# Minimum direct gap, surface energy and mean nearest-neighbour distance, films that contain tellurium

Listed here are 11 films that contain tellurium and their minimum direct gap, surface energy and mean nearest-neighbour distance, each value calculated by the unnamed code with r2SCAN.

```
crystal,crystal structure,film,minimum direct gap (eV),surface energy (J/m²),mean nearest-neighbour distance (Å)
Hg3TeS2(11-20),P3m1,4.4 Å,1.505,0.115,2.5312
HgTe(110),zinc blende,14.0 Å,0.586,0.146,2.7767
Zn2CdHg2Te5(010),Imm2,8.9 Å,1.218,0.215,2.6957
Sc2GeTe3Se(010),Imm2,11.6 Å,0.900,0.258,2.6967
Zn5Te4Se(11-20),R3m,6.4 Å,2.260,0.334,2.5398
Zn4CdTeSe4(100),Imm2,8.2 Å,2.014,0.342,2.4487
Zn4CdTe4Se(100),Imm2,6.4 Å,2.151,0.347,2.5484
Zn4TeSe2S(100),I-42m,5.7 Å,2.539,0.386,2.4528
In2GeTe(110),I-42d,4.5 Å,1.580,0.389,2.6782
MgAg2GeTe4(100),I-42m,12.7 Å,0.477,0.426,2.6474
Cd6TeS5(100),C2,12.6 Å,1.690,0.447,2.5277
```

A larger minimum direct gap generally goes with a smaller mean nearest-neighbour distance here, though not in every case. One exception: the minimum direct gap of Zn2CdHg2Te5(010) is larger than that of MgAg2GeTe4(100), 1.218 eV against 0.477 eV, yet its mean nearest-neighbour distance, 2.6957 Å, is larger than 2.6474 Å. Minimum direct gap spans from 0.477 eV for MgAg2GeTe4(100) to 2.539 eV for Zn4TeSe2S(100). For the 5 crystals that contain zinc, mean minimum direct gap is 2.036 eV. For all others it is 1.123 eV.